Computed maximum shift of a host atom, outward shift of the neighbours and maximum gap near the Fermi level for a set of copper vacancies in crystals that contain selenium

The maximum shift of a host atom, outward shift of the neighbours and maximum gap near the Fermi level in this table belong to 8 copper vacancies in crystals that contain selenium and result from calculations with PBEsol in VASP.

| crystal | crystal structure | defect | max. shift of a host atom (Å) | mean outward shift of neighbours (Å) | max. gap near the Fermi level (eV) |
|---|---|---|---|---|---|
| CdCu2SiSe4 | I-4 | Cu vacancy (site 2 of 2), cell of 31 atoms | 0.16 | -0.14 | 0.682 |
| LiIn2CuSe4 | I-4 | Cu vacancy, cell of 31 atoms | 0.15 | -0.13 | 0.736 |
| Ga2CuAgSe4 | I-4 | Cu vacancy, cell of 31 atoms | 0.15 | -0.12 | 0.457 |
| NaCuSe | P4/nmm | Cu vacancy, cell of 23 atoms | 0.15 | -0.02 | 0.273 |
| GaCuSe2 | I-42d | Cu vacancy, cell of 31 atoms | 0.14 | -0.13 | 0.404 |
| Zn2InCuSe4 | I-42m | Cu vacancy, cell of 31 atoms | 0.12 | -0.12 | 0.567 |
| VCu3Se4 | P-43m | Cu vacancy, cell of 31 atoms | 0.11 | -0.11 | 0.782 |
| NbCu3Se2S2 | Cmm2 | Cu vacancy (site 2 of 2), cell of 31 atoms | 0.08 | 0.02 | 1.398 |

- Sort the table by outward shift of the neighbours, and the maximum shift of a host atom mostly decreases along it.
- The tendency breaks for the Cu vacancy in NaCuSe and the Cu vacancy in Zn2InCuSe4. With -0.02 Å against -0.12 Å, the outward shift of the neighbours of the Cu vacancy in NaCuSe is larger, yet its maximum shift of a host atom (0.15 Å) is larger than that of the Cu vacancy in Zn2InCuSe4 (0.12 Å).
- Of all entries, the Cu vacancy in CdCu2SiSe4 shows the largest maximum shift of a host atom (0.16 Å) and the Cu vacancy in NbCu3Se2S2 the smallest (0.08 Å).